## Table of elastic constant C33, mean nearest-neighbour distance and elastic constant C12 for crystals that contain nickel

All values in the following table come from PET-OMat-S calculations in UPET and give the elastic constant C33, mean nearest-neighbour distance and elastic constant C12 of 11 crystals that contain nickel.

```
crystal               C33 (GPa)  mean nearest-neighbour distance (Å)  C12 (GPa)
Co2NiRu3 (P-3m1)            429                                 2.44     222.15
FeNi3PdPt3 (P-4m2)          269                                 2.60     169.68
CoNi4Cu2Pt (P3m1)           308                                 2.49     146.54
LiAl3Ni12 (P4/mmm)          213                                 2.50     144.46
Ni3Au5 (P4mm)               163                                 2.63     140.74
Ga3Fe3Co4Ni2 (P-3m1)        336                                 2.46     132.62
Al4CoNiCu2 (P4/mmm)         162                                 2.51     121.52
Mn2NiAu (P4/mmm)            197                                 2.60     118.23
FeNiGe2 (P6/mmm)            239                                 2.47     111.10
Fe2Ni5Pt (P4/mmm)           199                                 2.51      83.13
Fe2Co5Ni (P4/mmm)           221                                 2.48      66.59
```

The mean nearest-neighbour distance and the elastic constant C33 broadly move in opposite directions here, with a larger mean nearest-neighbour distance typically paired with a lower elastic constant C33. FeNi3PdPt3 and LiAl3Ni12 break the pattern: FeNi3PdPt3 has the larger mean nearest-neighbour distance of the two (2.60 Å versus 2.50 Å), and still its elastic constant C33 (269 GPa) is higher than that of LiAl3Ni12 (213 GPa). A further exception is found in CoNi4Cu2Pt and FeNiGe2, where CoNi4Cu2Pt has the larger mean nearest-neighbour distance of the two (2.49 Å versus 2.47 Å) while its elastic constant C33 (308 GPa) is higher than that of FeNiGe2 (239 GPa). Ni3Au5 shows the largest mean nearest-neighbour distance in this set, 2.63 Å, and Co2NiRu3 the smallest, 2.44 Å.